Using MACE-MPA-0+D3(BJ) in MACE 0.3.16, we calculated the mean nearest-neighbour distance and formation energy of 18 crystals of space group Cm that contain sulfur, and the results are listed below.

| crystal | mean nearest-neighbour distance (Å) | formation energy (eV/atom) |
|---|---|---|
| Ti4SN4O | 1.91 | -1.550 |
| AlGaIn2S6 | 2.39 | -0.789 |
| Zn3Cd5S8 | 2.41 | -0.737 |
| W2Mo2SeS7 | 2.41 | -0.928 |
| W3MoSe2S6 | 2.43 | -0.869 |
| MnCdS2 | 2.43 | -0.668 |
| W2MoSe2S4 | 2.43 | -0.844 |
| Ga4Te2SeS | 2.46 | -0.480 |
| GaIn3S4 | 2.47 | -0.621 |
| HfPtSnS6 | 2.47 | -0.863 |
| W2Se3S | 2.48 | -0.675 |
| MoTeS | 2.51 | -0.580 |
| Ga3InTe2SeS | 2.53 | -0.421 |
| In2SeS | 2.57 | -0.556 |
| In6Se5S | 2.63 | -0.518 |
| Zn4Cd4Te7S | 2.63 | -0.384 |
| Sb2Te2S | 2.75 | -0.144 |
| In3Sb3Te5SeS3 | 2.78 | -0.310 |

On the whole, mean nearest-neighbour distance and formation energy go together here: where the mean nearest-neighbour distance is larger, the formation energy is usually higher too. Exceptions exist. For HfPtSnS6, the mean nearest-neighbour distance is 2.47 Å and the formation energy -0.863 eV/atom, for MnCdS2 they are 2.43 Å and -0.668 eV/atom, so the mean nearest-neighbour distance of HfPtSnS6 is larger while its formation energy is lower. Of all entries, Sb2Te2S has the highest formation energy at -0.144 eV/atom, and Ti4SN4O has the lowest formation energy at -1.550 eV/atom. Splitting the table, the 6 entries that contain tellurium come out at a mean formation energy of -0.387 eV/atom, compared with -0.801 eV/atom for the remainder.